# Table of maximum atomic spin moment and maximum shift of a host atom for point defects in crystals that contain cobalt

This table contains calculated values of the maximum atomic spin moment and maximum shift of a host atom for 8 point defects in crystals that contain cobalt. The calculations were made with r2SCAN in VASP 6.6.1.

| crystal | crystal structure | defect | max. spin moment of an atom (μB) | max. shift of a host atom (Å) |
|---|---|---|---|---|
| Al2CoRh | P4/mmm | Co vacancy, cell of 31 atoms | 0.646 | 0.048 |
| CaCo2P2 | I4/mmm | P-on-Co antisite, cell of 25 atoms | 0.750 | 0.176 |
| Co4SiGe | Pmc2_1 | Ge-on-Co antisite (next to 8 Co, 2 Ge and 3 Si), cell of 24 atoms | 1.410 | 0.330 |
| Al5Co2 | P6_3/mmc | Co-on-Al antisite (next to 8 Al and 4 Co), cell of 28 atoms | 1.655 | 0.125 |
| TiCo2 | cubic Laves | Co-on-Ti antisite, cell of 24 atoms | 1.790 | 0.176 |
| Co | fcc | Co interstitial, cell of 28 atoms | 1.907 | 0.955 |
| CoSb3 | Im-3 | Co-on-Sb antisite, cell of 32 atoms | 2.043 | 0.275 |
| CoS2 | Pa-3 | Co-on-S antisite, cell of 24 atoms | 2.335 | 0.116 |

No systematic connection between the maximum atomic spin moment and the maximum shift of a host atom can be made out from the values listed. Among the crystals listed, the maximum shift of a host atom is largest for the Co interstitial in Co at 0.955 Å and smallest for the Co vacancy in Al2CoRh at 0.048 Å.